Computed values for crystals that contain cadmium: minimum direct gaps

The following table gives calculated values for 14 crystals that contain cadmium: the minimum direct gaps, obtained with LAK in VASP 6.6.1. Before these calculations, the structures had been relaxed with PBEsol. The mean atomic mass is simply worked out from the formula, not obtained from the calculations. Some of these crystals exist only on paper, and calculations like these do not show which of them can be made.

```json
[
  {"crystal": "CdSnO3 (R-3)", "mean atomic mass (u)": 55.82, "minimum direct gap (eV)": 2.132},
  {"crystal": "CdAs2O6 (P-31m)", "mean atomic mass (u)": 39.81, "minimum direct gap (eV)": 3.425},
  {"crystal": "TiCdBi2 (R3m)", "mean atomic mass (u)": 144.56, "minimum direct gap (eV)": 0.668},
  {"crystal": "CdPb5Te6 (C2/m)", "mean atomic mass (u)": 159.50, "minimum direct gap (eV)": 1.395},
  {"crystal": "Zn3CdTe4 (Cm)", "mean atomic mass (u)": 102.37, "minimum direct gap (eV)": 1.822},
  {"crystal": "Zn2CdHgS4 (P3m1)", "mean atomic mass (u)": 71.50, "minimum direct gap (eV)": 1.526},
  {"crystal": "Cd4TeSe2S (P3m1)", "mean atomic mass (u)": 95.91, "minimum direct gap (eV)": 0.523},
  {"crystal": "Cd2TeSe (P3m1)", "mean atomic mass (u)": 107.85, "minimum direct gap (eV)": 0.969},
  {"crystal": "Cd2SiGeO6 (R3)", "mean atomic mass (u)": 42.15, "minimum direct gap (eV)": 3.035},
  {"crystal": "CdPb5S6 (C2/m)", "mean atomic mass (u)": 111.73, "minimum direct gap (eV)": 1.455},
  {"crystal": "Mg3CdF8 (C2/m)", "mean atomic mass (u)": 28.11, "minimum direct gap (eV)": 6.119},
  {"crystal": "CdPb2SeS2 (P-3m1)", "mean atomic mass (u)": 111.65, "minimum direct gap (eV)": 1.472},
  {"crystal": "Zn2CdS3 (I-4m2)", "mean atomic mass (u)": 56.56, "minimum direct gap (eV)": 2.650},
  {"crystal": "Be4CdSe5 (I-4m2)", "mean atomic mass (u)": 54.33, "minimum direct gap (eV)": 3.209}
]
```

There is a general trend in the table. When the minimum direct gap is larger, the mean atomic mass is in most cases lower. An exception can be seen in CdPb5S6 and Cd4TeSe2S. With a minimum direct gap of 1.455 eV against 0.523 eV, CdPb5S6 has the larger minimum direct gap, and still its mean atomic mass is higher: 111.73 u against 95.91 u for Cd4TeSe2S. The minimum direct gap ranges from 0.523 eV for Cd4TeSe2S to 6.119 eV for Mg3CdF8.